Calculations with r2SCAN, run in GPAW, gave the mean nearest-neighbour distance and effective hole mass of 7 crystals of three elements, which are listed in the table.

```
crystal	structure	mean nearest-neighbour distance (Å)	hole mass (mₑ)
In4As3P	Cm	2.60	0.06
ZnHg2S3	P3m1	2.44	0.17
NaGeI3	R3m	2.83	0.22
Cs2PtC2	P-3m1	2.24	0.39
Ca2ZnP2	I4/mmm	2.47	0.43
AgNbO3	cubic perovskite	2.14	1.58
AlInO3	R-3	1.94	2.20
```

The largest mean nearest-neighbour distance in the table was found for NaGeI3 (2.83 Å), the smallest mean nearest-neighbour distance for AlInO3 (1.94 Å). On the whole, the mean nearest-neighbour distance was smaller where the effective hole mass was larger, although the tendency was not strict. NaGeI3 did not follow this tendency. Its effective hole mass was larger than that of In4As3P (0.22 mₑ against 0.06 mₑ), yet its mean nearest-neighbour distance was larger, at 2.83 Å against 2.60 Å.